### Results for crystals that contain magnesium: mean nearest-neighbour distance, density and band gap

Using the unnamed code at the rVV10 level, we obtain the mean nearest-neighbour distance, density and band gap of 8 crystals that contain magnesium, listed in the table.

<table>
<tr><th>crystal</th><th>mean nearest-neighbour distance (Å)</th><th>density (g/cm³)</th><th>band gap (eV)</th></tr>
<tr><td>MgI2 (CdI2 type)</td><td>2.953</td><td>4.4</td><td>3.21</td></tr>
<tr><td>MgSiTe3 (R3m)</td><td>2.826</td><td>5.1</td><td>0.00</td></tr>
<tr><td>MgGe2Br6 (P-3m1)</td><td>2.811</td><td>4.1</td><td>2.21</td></tr>
<tr><td>MgCu2 (cubic Laves)</td><td>2.641</td><td>5.7</td><td>0.00</td></tr>
<tr><td>MgCl2 (R-3m)</td><td>2.522</td><td>2.4</td><td>5.14</td></tr>
<tr><td>Mg2AsPSe6 (R3)</td><td>2.397</td><td>4.2</td><td>1.34</td></tr>
<tr><td>MgCl2 (P4/mmm)</td><td>2.387</td><td>1.6</td><td>2.12</td></tr>
<tr><td>MgCd3Cu2O6 (P4mm)</td><td>2.110</td><td>5.7</td><td>0.00</td></tr>
</table>

Crystals with a higher density mostly have a smaller band gap. A comparison of MgI2 and MgCl2 (P4/mmm) runs against this tendency. MgI2 has the higher density of the two (4.4 g/cm³ against 1.6 g/cm³), while its band gap (3.21 eV) is larger than that of MgCl2 (P4/mmm) (2.12 eV).